## Calculated band gap, electron affinity and mean nearest-neighbour distance for sheets that contain silicon

Calculated band gap, electron affinity and mean nearest-neighbour distance of 10 sheets that contain silicon (rVV10, the unnamed code).

| crystal | form | band gap (eV) | electron affinity (eV) | mean nearest-neighbour distance (Å) |
|---|---|---|---|---|
| Al2Si4O11 | single layer | 4.2 | 2.924 | 1.6439 |
| In2SiS3 | single layer | 2.2 | 2.982 | 2.3970 |
| SiP | single layer | 1.9 | 4.040 | 2.2894 |
| SiBiTe3 | single layer | 1.3 | 4.150 | 2.6438 |
| SiS2 | turned 180°, S over a deeper S | 1.3 | 5.326 | 2.3353 |
| ScSiSe3 | 2 layers | 1.2 | 5.018 | 2.4022 |
| SiTe2 | single layer | 1.1 | 3.994 | 2.5535 |
| Cr2SiGeSe6 | 2 layers | 0.8 | 4.905 | 2.4106 |
| CrSiTe3 | 2 layers | 0.5 | 4.612 | 2.5580 |
| Cr2SiGeTe6 | single layer | 0.4 | 4.691 | 2.5942 |

A larger band gap tends to go with a smaller mean nearest-neighbour distance, with some exceptions. The trend does not hold for SiBiTe3 and Cr2SiGeSe6. SiBiTe3 has the larger band gap, 1.3 eV against 0.8 eV, but its mean nearest-neighbour distance is larger, 2.6438 Å against 2.4106 Å. The 3 crystals that contain chromium have a mean band gap of 0.6 eV, the others one of 1.9 eV.